## Computed formation energy, mean nearest-neighbour distance and effective electron mass for crystals of space group Cm

Below are the formation energy, mean nearest-neighbour distance and effective electron mass of 11 crystals of space group Cm. All values come from calculations with PBEsol in VASP.

| crystal | formation energy (eV/atom) | mean nearest-neighbour distance (Å) | electron mass (mₑ) |
|---|---|---|---|
| Cs2NaLiH4O4 | -1.36 | 1.466 | 0.497 |
| GaInBN3 | -0.40 | 1.741 | 0.215 |
| Y2ZrSiO7 | -3.41 | 1.857 | 0.493 |
| Sc2FeBiO6 | -2.28 | 1.934 | 4.913 |
| Sc2AlGa3N6 | -1.06 | 1.951 | 0.237 |
| Ta3BiN4O4 | -1.40 | 1.967 | 1.290 |
| Lu3AlO6 | -3.32 | 2.010 | 0.402 |
| Sc3AlInN5 | -1.41 | 2.158 | 0.494 |
| Zn3Al3AsP2S3 | -0.68 | 2.327 | 0.190 |
| Cd3Se2S | -0.57 | 2.573 | 0.071 |
| Hg2PbTe2Se | -0.20 | 2.758 | 0.155 |

Crystals with a larger effective electron mass mostly have a lower formation energy. Compare Cs2NaLiH4O4 and Lu3AlO6. Although the effective electron mass of Cs2NaLiH4O4 is larger (0.497 mₑ against 0.402 mₑ), its formation energy (-1.36 eV/atom) is higher than the -3.32 eV/atom of Lu3AlO6. Among these crystals, Hg2PbTe2Se has the highest formation energy, at -0.20 eV/atom, while Y2ZrSiO7 has the lowest, at -3.41 eV/atom.